Table of Poisson's ratio, bulk modulus and volume per atom for crystals of space group Cm

The following table holds calculated values of the Poisson's ratio, bulk modulus and volume per atom for 16 crystals of space group Cm. The calculations were done with r2SCAN+D3(BJ) in the unnamed plane-wave code.

\begin{tabular}{lrrr}
\hline
crystal & Poisson's ratio & bulk modulus (GPa) & volume per atom (Å³) \\
\hline
ScAlGa4N6 & 0.294 & 190.5 & 11.58 \\
Ga4AsP3 & 0.234 & 86.6 & 20.56 \\
Ga4SeS3 & 0.236 & 34.1 & 22.28 \\
Ga4Se3S & 0.237 & 31.9 & 23.78 \\
Hf3Se5S & 0.212 & 34.7 & 24.80 \\
ZrHf2Se5S & 0.214 & 34.6 & 24.90 \\
ZrHf2TeSeS4 & 0.216 & 31.2 & 25.02 \\
Zr3Se5S & 0.217 & 34.5 & 25.10 \\
Ga4TeSe2S & 0.239 & 29.8 & 25.26 \\
Ga4Te2SeS & 0.253 & 27.9 & 26.79 \\
AsP3Te6 & 0.234 & 26.9 & 26.97 \\
As3PTe6 & 0.214 & 28.6 & 27.90 \\
Ga4Te3S & 0.228 & 26.1 & 28.24 \\
Bi4TeSe5 & 0.270 & 31.4 & 30.37 \\
Bi2TeSe2 & 0.275 & 30.4 & 31.37 \\
Bi2Te2Se & 0.268 & 28.2 & 33.47 \\
\hline
\end{tabular}

The bulk modulus and the volume per atom broadly run in opposite directions: the crystals with a higher bulk modulus mostly have a smaller volume per atom. This does not hold for Bi4TeSe5 and Ga4Te2SeS. The bulk modulus of Bi4TeSe5 is higher (31.4 GPa against 27.9 GPa), but its volume per atom is larger, at 30.37 Å³ against 26.79 Å³. A further exception is found for Bi2TeSe2 and AsP3Te6: Bi2TeSe2 has the higher bulk modulus (30.4 GPa against 26.9 GPa), yet its volume per atom is larger than that of AsP3Te6 (31.37 Å³ against 26.97 Å³). A mean bulk modulus of 31.7 GPa is found for the 11 crystals that contain selenium, compared with 71.7 GPa for the rest.